Calculations with PET-OMAD-S in UPET 0.3.1 supplied the defect formation energy and outward shift of the neighbours shown below for 8 point defects in crystals that contain gallium.

| crystal | crystal structure | defect | defect formation energy (eV) | mean outward shift of neighbours (Å) |
|---|---|---|---|---|
| Ga3SbAsP | Imm2 | Ga vacancy (next to 2 As and 2 P), cell of 29 atoms | 3.0 | -0.255 |
| GaInAsP | R3m | Ga-on-In antisite, cell of 28 atoms | -0.3 | -0.140 |
| GaIn2As3 | I-4m2 | Ga-on-In antisite, cell of 30 atoms | -0.2 | -0.140 |
| Ga2In2AsP3 | R3m | In-on-Ga antisite (next to 1 As and 3 P), cell of 32 atoms | 0.2 | 0.118 |
| GaIn | CsCl type | Ga vacancy, cell of 31 atoms | 0.1 | -0.094 |
| Ga4In3Sb6As | Cm | Sb vacancy (site 2 of 6), cell of 27 atoms | 2.0 | -0.415 |
| Al2GaInN4 | Pm | Al-on-In antisite, cell of 32 atoms | -3.2 | -0.200 |
| AlGa3As2N2 | Cmm2 | Ga-on-Al antisite, cell of 32 atoms | 0.9 | 0.039 |

No consistent connection between the defect formation energy and the outward shift of the neighbours can be seen among these crystals. The defect formation energy is highest for the Ga vacancy in Ga3SbAsP and lowest for the Al-on-In antisite in Al2GaInN4, the two values being 3.0 eV and -3.2 eV. All defects are taken as neutral, with energies referred to exchange of atoms with the pure elements.